Calculated maximum shift of a host atom and outward shift of the neighbours of magnesium vacancies

Listed here are 8 magnesium vacancies with their maximum shift of a host atom and outward shift of the neighbours, calculated with r2SCAN in GPAW 26.7.0.

| crystal | crystal structure | defect | max. shift of a host atom (Å) | mean outward shift of neighbours (Å) |
|---|---|---|---|---|
| Li2MgPb | Heusler | Mg vacancy, cell of 31 atoms | 0.2 | -0.21 |
| CaMg3H8 | Immm | Mg vacancy (site 2 of 2), cell of 23 atoms | 0.8 | -0.13 |
| MgGa3 | P6_3/mmc | Mg vacancy, cell of 23 atoms | 0.1 | -0.11 |
| MgAlB4 | Immm | Mg vacancy, cell of 23 atoms | 0.1 | -0.02 |
| Mg2Ge | antifluorite | Mg vacancy, cell of 23 atoms | 0.1 | 0.04 |
| Mg8SiGe3 | Pm-3m | Mg vacancy, cell of 23 atoms | 0.1 | 0.05 |
| LiMgAs | half-Heusler | Mg vacancy, cell of 23 atoms | 0.1 | 0.06 |
| MgSe | rock salt | Mg vacancy, cell of 31 atoms | 0.1 | 0.06 |

In general, a larger maximum shift of a host atom goes with a smaller outward shift of the neighbours, with some exceptions. Compare the Mg vacancy in CaMg3H8 and the Mg vacancy in Li2MgPb. The maximum shift of a host atom is 0.8 Å for the Mg vacancy in CaMg3H8 and 0.2 Å for the Mg vacancy in Li2MgPb. The outward shift of the neighbours of the Mg vacancy in CaMg3H8, -0.13 Å, is nevertheless larger than that of the Mg vacancy in Li2MgPb, -0.21 Å.